Calculated effective electron mass and mean nearest-neighbour distance for crystals that contain cadmium

The table lists the effective electron mass and mean nearest-neighbour distance of 6 crystals that contain cadmium, calculated with PBEsol in GPAW. The mean atomic mass comes from the chemical formula, not from the calculations.

| crystal | structure | electron mass (mₑ) | mean nearest-neighbour distance (Å) | mean atomic mass (u) |
|---|---|---|---|---|
| CaCdF4 | Cmmm | 0.6 | 2.226 | 38.08 |
| Cd2SiSnO6 | R3 | 0.2 | 1.923 | 46.76 |
| CdSnO3 | R-3 | 0.2 | 2.088 | 55.82 |
| MnCdS2 | Cm | 0.3 | 2.419 | 57.87 |
| Y2CdSe4 | P3m1 | 0.8 | 2.633 | 86.59 |
| Cd4TeSeS2 | Pmm2 | 0.1 | 2.582 | 90.04 |

The mean nearest-neighbour distance ranges from 1.923 Å for Cd2SiSnO6 to 2.633 Å for Y2CdSe4. Crystals with a higher mean atomic mass mostly have a larger mean nearest-neighbour distance as well. Compare Cd2SiSnO6 with CaCdF4: the mean atomic mass is 46.76 u against 38.08 u, while the mean nearest-neighbour distance is 1.923 Å against 2.226 Å, so Cd2SiSnO6 has the smaller mean nearest-neighbour distance despite the higher mean atomic mass.